Unnamed-code calculations at the r2SCAN level supplied the gap between filled and empty levels and maximum shift of a host atom of the 9 point defects in crystals that contain germanium collected here.

| crystal | crystal structure | defect | gap between filled and empty levels (eV) | max. shift of a host atom (Å) |
|---|---|---|---|---|
| Ru4Si3Ge | R3 | Ge-on-Si antisite, cell of 32 atoms | 0.26 | 0.1 |
| SiGe3O8 | C2 | Si-on-Ge antisite (site 1 of 2), cell of 24 atoms | 4.86 | 0.1 |
| BaLiAgGeSe4 | I-4 | Se-on-Ge antisite, cell of 32 atoms | 1.22 | 0.2 |
| Al2Ga2GeO8 | C2/m | O vacancy (next to 2 Al and 1 Ge), cell of 38 atoms | 2.80 | 0.2 |
| Zr3GeO8 | Cmmm | H interstitial, cell of 25 atoms | 0.00 | 0.3 |
| Mg2HfGeO6 | R3 | Mg vacancy (site 2 of 2), cell of 39 atoms | 0.05 | 0.3 |
| Si5Ge4Sn | Imm2 | Ge vacancy (next to 2 Ge and 2 Si), cell of 49 atoms | 0.00 | 0.4 |
| Si3Ge5Sn2 | Imm2 | Ge vacancy (site 2 of 3), cell of 29 atoms | 0.00 | 1.8 |
| SiGe4 | Imm2 | Ge interstitial, cell of 31 atoms | 0.00 | 2.6 |

The 4 crystals that contain oxygen have a mean gap between filled and empty levels of 1.93 eV, against 0.30 eV for the rest. As a rule, though not without exceptions, the gap between filled and empty levels is smaller where the maximum shift of a host atom is larger. The O vacancy in Al2Ga2GeO8 and the Ge-on-Si antisite in Ru4Si3Ge do not fit the pattern. The maximum shift of a host atom of the O vacancy in Al2Ga2GeO8, 0.2 Å, is larger than that of the Ge-on-Si antisite in Ru4Si3Ge, 0.1 Å, but its gap between filled and empty levels is larger: 2.80 eV versus 0.26 eV.